**Calculated electron affinity, band gap, mean nearest-neighbour distance and surface energy for films with (100) faces**

Below, electron affinity, band gap, mean nearest-neighbour distance and surface energy for 11 films with (100) faces. All of it was calculated in VASP at the PBEsol level.

```json
[
  {"crystal": "Ga2AsP(100)", "crystal structure": "P-4m2", "film": "13.7 Å", "electron affinity (eV)": 4.3, "band gap (eV)": 0.69, "mean nearest-neighbour distance (Å)": 2.378, "surface energy (J/m²)": 0.77},
  {"crystal": "Pb3TeSeS(100)", "crystal structure": "I4mm", "film": "8.7 Å", "electron affinity (eV)": 4.0, "band gap (eV)": 0.69, "mean nearest-neighbour distance (Å)": 2.872, "surface energy (J/m²)": 0.24},
  {"crystal": "In2O3(100)", "crystal structure": "C2/m", "film": "11.6 Å", "electron affinity (eV)": 5.7, "band gap (eV)": 0.73, "mean nearest-neighbour distance (Å)": 2.089, "surface energy (J/m²)": 0.88},
  {"crystal": "MgZn3Hg2O6(100)", "crystal structure": "C2", "film": "10.1 Å", "electron affinity (eV)": 5.1, "band gap (eV)": 0.75, "mean nearest-neighbour distance (Å)": 1.958, "surface energy (J/m²)": 0.63},
  {"crystal": "In5Sb2As3(100)", "crystal structure": "I-4m2", "film": "4.4 Å", "electron affinity (eV)": 3.8, "band gap (eV)": 0.91, "mean nearest-neighbour distance (Å)": 2.652, "surface energy (J/m²)": 0.42},
  {"crystal": "AlIn2Cu3O6(100)", "crystal structure": "C2/m", "film": "5.1 Å", "electron affinity (eV)": 4.5, "band gap (eV)": 1.06, "mean nearest-neighbour distance (Å)": 1.897, "surface energy (J/m²)": 1.34},
  {"crystal": "CdHgS2(100)", "crystal structure": "Pca2_1", "film": "3.6 Å", "electron affinity (eV)": 4.1, "band gap (eV)": 1.42, "mean nearest-neighbour distance (Å)": 2.450, "surface energy (J/m²)": 0.24},
  {"crystal": "Ga3As2P(100)", "crystal structure": "Imm2", "film": "3.9 Å", "electron affinity (eV)": 3.7, "band gap (eV)": 1.59, "mean nearest-neighbour distance (Å)": 2.336, "surface energy (J/m²)": 0.60},
  {"crystal": "NbPO5(100)", "crystal structure": "P4/nmm", "film": "16.1 Å", "electron affinity (eV)": 5.3, "band gap (eV)": 2.39, "mean nearest-neighbour distance (Å)": 1.606, "surface energy (J/m²)": 1.25},
  {"crystal": "ZrTiO4(100)", "crystal structure": "Pmn2_1", "film": "7.8 Å", "electron affinity (eV)": 3.5, "band gap (eV)": 3.84, "mean nearest-neighbour distance (Å)": 1.853, "surface energy (J/m²)": 0.48},
  {"crystal": "MgSiO3(100)", "crystal structure": "C2/m", "film": "6.2 Å", "electron affinity (eV)": 2.9, "band gap (eV)": 4.89, "mean nearest-neighbour distance (Å)": 1.717, "surface energy (J/m²)": 0.23}
]
```

- Mean nearest-neighbour distance and band gap roughly move against each other: where the mean nearest-neighbour distance is larger, the band gap is mostly smaller.
- The trend fails for CdHgS2(100) and In2O3(100). CdHgS2(100) leads in mean nearest-neighbour distance, 2.450 Å to 2.089 Å, and yet its band gap of 1.42 eV is larger than the 0.73 eV of In2O3(100).
- A further case that does not fit is In5Sb2As3(100) against Ga2AsP(100). Here In5Sb2As3(100) has the larger mean nearest-neighbour distance, 2.652 Å to 2.378 Å, but its band gap is larger, 0.91 eV to 0.69 eV.